Using PBEsol in GPAW, I worked out the work function and density of states near the Fermi level for 16 films with (010) faces, and these calculated values make up the table below.

| crystal | crystal structure | film | work function (eV) | DOS within 0.2 eV of the Fermi level (states/eV per atom) |
|---|---|---|---|---|
| ZrTiSi2(010) | Pmn2_1 | 6.7 Å | 2.739 | 0.561 |
| NbVC(010) | P2_1/m | 6.0 Å | 3.494 | 0.969 |
| Ti2Al3Si(010) | – | 12 Å, Si at the surface | 3.970 | 0.542 |
| In5Sn(010) | C2/m | 6.8 Å | 4.069 | 0.501 |
| TiNbO4(010) | Cmmm | 6.8 Å | 4.133 | 0.664 |
| NbSn2(010) | Fddd | 7.4 Å | 4.148 | 0.751 |
| TiAl4Ni(010) | Amm2 | 5.9 Å | 4.286 | 0.684 |
| NbW2SiGe5(010) | Cm | 7.0 Å | 4.359 | 0.730 |
| Al3CoNi(010) | Imm2 | 7.3 Å | 4.531 | 0.728 |
| CoNi2IrSi4(010) | – | 12 Å, Ir at the surface | 4.660 | 0.438 |
| PtIrSi2(010) | P2_1/m | 3.6 Å | 4.698 | 0.478 |
| Ta3As2P(010) | Imm2 | 15.2 Å | 4.754 | 0.349 |
| WMo(010) | Imma | 8.9 Å | 4.780 | 0.820 |
| Cu3Pt(010) | C2/m | 4.1 Å | 4.807 | 0.478 |
| PdPt4Si2Ge(010) | – | 12 Å, Pd at the surface | 4.876 | 0.318 |
| VW(010) | Cmmm | 11.0 Å | 4.888 | 0.875 |

The work function ranges from 2.739 eV for ZrTiSi2(010) up to 4.888 eV for VW(010). No clear trend links the work function to the density of states near the Fermi level in this set of results. Taking the 4 crystals that contain titanium on their own gives a mean work function of 3.782 eV, while the rest of the table averages 4.505 eV.